**Calculated surface energy and band gap of films that contain scandium**

This table collects PBE results for the surface energy and band gap of 11 films that contain scandium. I performed the calculations with CP2K 2026.2.

```
crystal         crystal structure    film  surface energy (J/m²)  band gap (eV)
ScGaO3(100)                  C2/m  19.0 Å                  0.533           3.35
ScSb(001)               rock salt  11.8 Å                  0.537           0.00
NaY2ScS4(010)                C2/m   3.9 Å                  0.829           0.00
Sc2In(11-20)             P6_3/mmc   7.6 Å                  1.141           0.00
Sc5InN6(010)                 Cmmm  13.7 Å                  1.155           0.39
ScAlIn2N4(010)                 Cm   5.2 Å                  1.401           0.73
Sc4InN5(100)                 I4/m  14.4 Å                  1.468           1.13
ScTaAl2(100)               Pmn2_1   7.6 Å                  1.479           0.00
ScVSi2(100)                Pmn2_1   7.2 Å                  1.704           0.00
ScNbSi2(110)               Pmn2_1   9.8 Å                  1.767           0.00
Sc2AlN3(001)                 Immm  18.3 Å                  2.582           0.69
```

I find the highest surface energy for Sc2AlN3(001) and the lowest for ScGaO3(100), at 2.582 J/m² and 0.533 J/m² respectively. No consistent trend links the band gap to the surface energy among these crystals. Averaged over the 3 crystals that contain aluminium, the surface energy is 1.821 J/m². The remaining crystals average 1.142 J/m².